Single layers that contain tellurium and their computed density of states near the Fermi level and mean nearest-neighbour distance

Calculations with optB88-vdW in SIESTA supply the density of states near the Fermi level and mean nearest-neighbour distance of 6 single layers that contain tellurium, and the table collects the results.

| crystal | DOS within 0.2 eV of the Fermi level (states/eV per atom) | mean nearest-neighbour distance (Å) |
|---|---|---|
| Ni2TeSe | 1.0 | 2.41 |
| Cu2TeSe | 0.6 | 2.51 |
| Pd2TeSe | 0.8 | 2.59 |
| CdSiTe2Se | 0.4 | 2.82 |
| Ti2PTe2 | 0.5 | 2.62 |
| In2Te3 | 0.5 | 2.98 |

In2Te3 stands out with a mean nearest-neighbour distance of 2.98 Å, the largest in the table, while the mean nearest-neighbour distance of Ni2TeSe, at 2.41 Å, is the smallest. The table suggests that the mean nearest-neighbour distance runs against the density of states near the Fermi level, so that a higher density of states near the Fermi level generally goes along with a smaller mean nearest-neighbour distance. A counterexample is provided by Pd2TeSe, whose density of states near the Fermi level of 0.8 states/eV per atom is higher than the 0.6 states/eV per atom of Cu2TeSe, while its mean nearest-neighbour distance (2.59 Å) is nevertheless larger than the 2.51 Å of Cu2TeSe.